The gap between filled and empty levels and maximum atomic spin moment shown here were obtained from r2SCAN calculations in the unnamed code for 6 point defects in crystals that contain gallium.

| crystal | crystal structure | defect | gap between filled and empty levels (eV) | max. spin moment of an atom (μB) |
|---|---|---|---|---|
| GaP | wurtzite | Se-doped, cell of 48 atoms | 0.000 | 0.2 |
| AlGa2N3 | Imm2 | Ti-doped, cell of 30 atoms | 0.000 | 0.6 |
| GaF3 | R-3c | Co-doped, cell of 32 atoms | 0.000 | 3.1 |
| Ga3InSe4 | – | Zn-doped, sheet, cell of 32 atoms | 0.352 | 0.1 |
| ZnGa2S4 | I-4 | Cl-doped, cell of 35 atoms | 0.582 | 0.2 |
| InGaZnO4 | R3m | Mn-doped, cell of 49 atoms | 0.773 | 3.6 |

Across the table, the maximum atomic spin moment did not follow the gap between filled and empty levels in any clear way.